### Results for crystals that contain lead: mean nearest-neighbour distance, band gap and density of states near the Fermi level

For 16 crystals that contain lead, the table gives the mean nearest-neighbour distance, band gap and density of states near the Fermi level as calculated with rev-vdW-DF2 in VASP 6.6.1.

```
crystal            mean nearest-neighbour distance (Å)  band gap (eV)  DOS within 0.2 eV of the Fermi level (states/eV per atom)
RePbSe2S2 (P3m1)                                2.5936            0.0                                                       0.80
NiPb2N2 (I4/mmm)                                2.0214            0.0                                                       0.69
TaSnPbC (R3m)                                   2.3211            0.0                                                       0.60
Mo2GePbTe6 (R3)                                 2.7739            0.0                                                       0.47
CdCu2PbS4 (P4mm)                                2.4548            0.0                                                       0.45
TiPbSeC (P3m1)                                  2.2348            0.0                                                       0.43
AlPt3Pb2I2 (Imm2)                               2.7758            0.0                                                       0.39
CrPb2N2 (I4/mmm)                                2.0960            0.0                                                       0.36
ZrPbTe3 (R3m)                                   2.9489            0.0                                                       0.33
TiPbSe2S2 (P3m1)                                2.6147            0.0                                                       0.32
SnPbSe3 (R3m)                                   2.8147            0.0                                                       0.29
CdCu2PbO4 (P4mm)                                2.0526            0.0                                                       0.29
CdCuPb2O4 (P4mm)                                2.1724            0.0                                                       0.25
Si4Ge3PbC2 (R3m)                                2.1679            0.0                                                       0.24
Si3SnPbC3 (P3m1)                                2.0640            0.0                                                       0.23
PbSe (NiAs type)                                3.1026            0.0                                                       0.03
```

The mean nearest-neighbour distance ranges from 2.0214 Å for NiPb2N2 to 3.1026 Å for PbSe. The values of mean nearest-neighbour distance and density of states near the Fermi level in the table appear unrelated. Nearly equal in mean nearest-neighbour distance (2.0214 Å and 2.0526 Å), NiPb2N2 and CdCu2PbO4 differ clearly in density of states near the Fermi level (0.69 states/eV per atom and 0.29 states/eV per atom).